Below are 14 crystals of three elements. Their effective electron mass and minimum direct gap come from WC calculations carried out in GPAW 26.7.0. All structures were taken after a relaxation with PBEsol.

| crystal | structure | electron mass (mₑ) | minimum direct gap (eV) |
|---|---|---|---|
| Li3NbO4 | I-42m | 2.429 | 5.297 |
| SiGeS4 | I-4 | 0.795 | 2.535 |
| K2BrCl | C2/m | 0.405 | 4.613 |
| NaNbO3 | P4/mbm | 0.404 | 1.975 |
| Si3GeC4 | P3m1 | 0.352 | 3.219 |
| GeSnS4 | I-4 | 0.347 | 2.016 |
| YInO3 | R32 | 0.324 | 2.783 |
| AlGa3P4 | P3m1 | 0.282 | 1.488 |
| Mg5Te4Se | I-4 | 0.168 | 2.281 |
| Mg2HgS3 | P3m1 | 0.146 | 1.005 |
| MgZn2Se3 | P3m1 | 0.112 | 1.416 |
| Zn5Te4Se | I-4 | 0.082 | 1.159 |
| Cd4HgS5 | Imm2 | 0.080 | 0.622 |
| Al2GaSb3 | P3m1 | 0.047 | 0.485 |

Crystals with a larger effective electron mass mostly have a larger minimum direct gap as well. The tendency does not hold for NaNbO3 and YInO3. Although NaNbO3 has the larger effective electron mass, 0.404 mₑ compared with 0.324 mₑ, its minimum direct gap of 1.975 eV is smaller than the 2.783 eV of YInO3.